# Values of mean nearest-neighbour distance, minimum direct gap and density for crystals of three elements

This table covers 12 crystals of three elements. For each it gives mean nearest-neighbour distance, minimum direct gap and density, as calculated with r2SCAN+rVV10 using the unnamed plane-wave code.

```
crystal           mean nearest-neighbour distance (Å)  minimum direct gap (eV)  density (g/cm³)
Tl2ICl (Amm2)                                  3.1089                     2.17             6.87
Th2SeS5 (Pm)                                   2.5087                     2.18             5.54
V3Ga3N8 (P-6)                                  1.7860                     0.77             4.39
TiSiO4 (P6_3mc)                                1.6461                     4.60             1.90
BaMoO4 (I4_1/a)                                1.9307                     4.49             5.00
B4AsN3 (Amm2)                                  1.5463                     0.40             3.02
Sc2GeS4 (R3m)                                  2.4960                     1.12             3.16
GaInAs2 (R3m)                                  2.4925                     0.16             5.49
MgNiO3 (R-3)                                   1.8810                     1.75             4.72
WTeS (R3m)                                     2.5235                     1.63             8.83
HfSn3O8 (C2/m)                                 2.0543                     2.75             7.55
GaInSe2 (P6_3mc)                               2.5548                     0.92             5.27
```

The mean nearest-neighbour distance is largest for Tl2ICl (3.1089 Å) and smallest for B4AsN3 (1.5463 Å). The density and the mean nearest-neighbour distance tend to go together. A higher density usually comes with a larger mean nearest-neighbour distance. HfSn3O8 and GaInSe2 go against this. The density of HfSn3O8 is higher, 7.55 g/cm³ against 5.27 g/cm³. Yet its mean nearest-neighbour distance is smaller, 2.0543 Å against 2.5548 Å.